Calculations with SevenNet-0 in SevenNet gave the density, lattice parameter b and lattice parameter a shown below for 9 crystals of space group P1 that contain tellurium. Unlike the other columns, the mean atomic mass is fixed by the formula alone.

```
crystal,density (g/cm³),b (Å),mean atomic mass (u),a (Å)
Cd10Hg2Te10SeS,5.8,9.25,121.3,8.8615
Ga2CuAgTe3Se,5.6,6.16,96.6,6.1255
Al2CuAgTe4,5.1,7.60,92.0,7.5915
Cd4TeSeS2,5.1,7.56,90.0,7.5460
Ga2CuAgTeSe3,5.5,5.97,84.4,5.9274
AlGa3Te2Se2S2,4.1,7.25,71.3,7.3215
LiCuAgTeS3I,4.4,5.89,66.1,5.7489
Al3GaTe2Se2S2,3.7,7.37,62.8,7.2331
Li3TaTe4O12,5.1,6.64,45.2,5.7771
```

Crystals with a larger lattice parameter a mostly have a larger lattice parameter b as well. Compare Ga2CuAgTe3Se and Li3TaTe4O12. The lattice parameter a is 6.1255 Å for Ga2CuAgTe3Se and 5.7771 Å for Li3TaTe4O12, and the lattice parameter b is 6.16 Å for Ga2CuAgTe3Se and 6.64 Å for Li3TaTe4O12. The crystal with the larger lattice parameter a thus has the smaller lattice parameter b, against the tendency.